# Calculated mean nearest-neighbour distance and lattice parameter b for crystals of space group Ibam

For 9 crystals of space group Ibam, the mean nearest-neighbour distance and lattice parameter b were calculated with PET-MAD-S 1.6+D3(BJ), using UPET 0.3.1, and are collected in the following table.

```
crystal   mean nearest-neighbour distance (Å)   b (Å)
GeSe2                                    2.37   9.277
SiSe2                                    2.28   9.800
SiS2                                     2.13   9.815
BeBr2                                    2.19  10.298
Sr2SeCl2                                 2.90  10.649
Sr2SCl2                                  2.85  10.749
Ba2ZnAs2                                 2.84  13.414
Ba2ZnSb2                                 3.00  14.131
Ba2ZnBi2                                 3.06  14.429
```

The lattice parameter b is largest for Ba2ZnBi2 (14.429 Å) and smallest for GeSe2 (9.277 Å). The lattice parameter b and the mean nearest-neighbour distance broadly rise together: the crystals with a larger lattice parameter b mostly have a larger mean nearest-neighbour distance. An exception is seen with SiS2 and GeSe2: SiS2 has the larger lattice parameter b (9.815 Å against 9.277 Å), yet its mean nearest-neighbour distance (2.13 Å) is smaller than that of GeSe2 (2.37 Å).